For 6 crystals of two elements, the bulk modulus and band gap were calculated with LDA using the unnamed plane-wave code, and the results are collected in the following table.

\begin{tabular}{lrrr}
\hline
crystal & structure & bulk modulus (GPa) & band gap (eV) \\
\hline
ZrSi2 & Cmcm & 138 & 0.0 \\
GaAs & P4/mmm & 77 & 0.0 \\
AuAl2 & fluorite & 121 & 0.0 \\
BN & Cm & 183 & 1.4 \\
CaO & P6\_3/mmc & 103 & 3.2 \\
PbF2 & fluorite & 88 & 4.2 \\
\hline
\end{tabular}

For the crystals listed, the bulk modulus and the band gap appear to vary independently of each other.